The table below lists the elastic constant C44 and Poisson's ratio of 10 crystals that contain thallium, all calculated with PET-OMAD-S in UPET.

```
crystal,structure,C44 (GPa),Poisson's ratio
InTlPt,half-Heusler,19,0.3989
KTlO2,R-3m,31,0.3127
LiTlGe,half-Heusler,25,0.2838
TlCu2S2,I4/mmm,16,0.3243
TlCuSe2,I-42d,27,0.3524
SrTl,CsCl type,23,0.3209
Li2TlCd,F-43m,37,0.3116
Mg4TlSb,R-3m,27,0.2480
Lu3TlC,Pm-3m,59,0.2000
TlBr,rock salt,2,0.3613
```

Crystals with a higher Poisson's ratio tend to have a lower elastic constant C44, though there are exceptions. Counterexample: KTlO2, Poisson's ratio 0.3127, elastic constant C44 31 GPa, against LiTlGe, Poisson's ratio 0.2838, elastic constant C44 25 GPa. The Poisson's ratio is higher for KTlO2, the elastic constant C44 higher. TlCuSe2 also breaks the pattern relative to SrTl. With 0.3524, its Poisson's ratio is higher than the 0.3209 of SrTl, while its elastic constant C44 is higher, at 27 GPa compared with 23 GPa. Of all entries, InTlPt has the highest Poisson's ratio at 0.3989, and Lu3TlC has the lowest Poisson's ratio at 0.2000.